Computed elastic constant C13, density and elastic constant C33 across crystals that contain sulfur

The table below lists the calculated elastic constant C13, density and elastic constant C33 of 10 crystals that contain sulfur. All values were obtained with PBEsol in the unnamed code.

| crystal | structure | C13 (GPa) | density (g/cm³) | C33 (GPa) |
|---|---|---|---|---|
| TiZnCu2S4 | I-42m | 77 | 4.2 | 105.0 |
| Cd6Se5S | R3 | 39 | 5.5 | 83.9 |
| Zn2AlAgS4 | I-42m | 66 | 4.1 | 99.5 |
| NaInS2 | R-3m | 26 | 4.0 | 75.0 |
| Al3S2 | R32 | 14 | 2.0 | 89.4 |
| TiS | P4/nmm | 77 | 4.5 | 94.7 |
| Mg5ZnS6 | P4/mmm | 45 | 3.1 | 153.3 |
| Ba2FeHgS4 | P4/mmm | 17 | 5.0 | 52.2 |
| Ga2CdS4 | I-4 | 34 | 4.1 | 58.1 |
| MgPb2S3 | P-3m1 | 49 | 6.5 | 104.5 |

The elastic constant C13 and the elastic constant C33 tend to rise together: a higher elastic constant C13 usually comes with a higher elastic constant C33. An exception is found in TiS and Mg5ZnS6. The elastic constant C13 is 77 GPa for TiS and 45 GPa for Mg5ZnS6, so TiS has the higher elastic constant C13, while its elastic constant C33, 94.7 GPa, is lower than that of Mg5ZnS6, 153.3 GPa. The same kind of deviation is seen between Ga2CdS4 and Al3S2. The elastic constant C13 of Ga2CdS4 is higher than that of Al3S2 (34 GPa and 14 GPa), and yet the elastic constant C33 of Ga2CdS4 is lower, at 58.1 GPa against 89.4 GPa.